**Table of distance to the site's neighbours, change in volume per atom and substitution energy for chlorine-doped crystals**

The distance to the site's neighbours, change in volume per atom and substitution energy of 17 chlorine-doped crystals were obtained from r2SCAN+rVV10 calculations run in the unnamed plane-wave code, and the results are tabulated here.

| crystal | crystal structure | defect | mean distance to neighbours (Å) | change in volume (%) | substitution energy (eV) |
|---|---|---|---|---|---|
| Li3AsO4 | Pmn2_1 | Cl-doped, cell of 32 atoms | 2.316 | 5.82 | 3.49 |
| PbO2 | Pa-3 | Cl-doped, cell of 24 atoms | 2.596 | 5.18 | 1.06 |
| BaSrTi2O6 | R3m | Cl-doped, cell of 30 atoms | 2.441 | 3.76 | 3.22 |
| TaWO4 | P-42_1m | Cl-doped, cell of 24 atoms | 2.405 | 3.73 | 3.53 |
| Sr2RuO4 | I4/mmm | Cl-doped, cell of 35 atoms | 2.420 | 3.07 | 1.22 |
| CaF2 | fluorite | Cl-doped, cell of 48 atoms | 2.591 | 2.89 | 3.47 |
| PbSbS2Br | C2/m | Cl-doped, cell of 30 atoms | 2.965 | 2.25 | -0.22 |
| Ti3O | P-31c | Cl-doped, cell of 48 atoms | 2.289 | 1.93 | 5.34 |
| La5Sn3O | I4/mcm | Cl-doped, cell of 36 atoms | 2.740 | 0.95 | 3.43 |
| TaNbO5 | Pm | Cl-doped, cell of 28 atoms | 2.439 | 0.70 | 3.35 |
| WMo3Te5S3 | Cm | Cl-doped, cell of 24 atoms | 2.498 | 0.36 | 1.02 |
| Si | Cmcm | Cl-doped, cell of 60 atoms | 2.898 | 0.28 | 1.89 |
| HfCu2Se3 | C2/m | Cl-doped, cell of 24 atoms | 2.854 | 0.08 | 0.79 |
| Cd4Te3S | Pmm2 | Cl-doped, cell of 32 atoms | 2.823 | -0.14 | 0.21 |
| Mg3Pb4Se4S3 | R3m | Cl-doped, cell of 42 atoms | 2.999 | -0.40 | -0.44 |
| WTe2 | P6_3/mmc | Cl-doped, cell of 24 atoms | 2.494 | -1.26 | -0.16 |
| W3MoTe4Se4 | Pm | Cl-doped, cell of 24 atoms | 2.649 | -1.76 | -0.83 |

The largest distance to the site's neighbours in the table, 2.999 Å, was found for Cl-doped Mg3Pb4Se4S3. The smallest, 2.289 Å, was found for Cl-doped Ti3O. Crystals with a larger distance to the site's neighbours mostly had a lower substitution energy. One counterexample was Cl-doped Si, whose distance to the site's neighbours of 2.898 Å was larger than that of Cl-doped WTe2, at 2.494 Å. Its substitution energy, 1.89 eV, was nevertheless higher than the -0.16 eV found for Cl-doped WTe2. Splitting the table into the 8 crystals that contain oxygen and the rest gave mean distances to the site's neighbours of 2.456 Å and 2.752 Å.

All defects were taken as neutral, with energies referred to atoms exchanged with the pure elements.